This entry gives density and mean nearest-neighbour distance for 7 crystals of space group I-4m2. The values come from PBE calculations in GPAW.

| crystal | density (g/cm³) | mean nearest-neighbour distance (Å) |
|---|---|---|
| TiSnS4 | 3.338 | 2.4472 |
| ZrSnS4 | 3.542 | 2.5525 |
| YSnSbS4 | 4.342 | 2.7378 |
| NaAgPdH4 | 4.908 | 1.8689 |
| ZrHfTi2O8 | 5.475 | 1.8635 |
| Ga2PbTe4 | 6.451 | 2.7909 |
| HfCoPtSi2 | 10.988 | 2.4419 |

Density says little about mean nearest-neighbour distance in this set. No clear pattern shows. Density ranges from 3.338 g/cm³ for TiSnS4 to 10.988 g/cm³ for HfCoPtSi2. Split the table by whether the crystals contain sulfur. The 3 that do have a mean density of 3.741 g/cm³. The others average 6.955 g/cm³.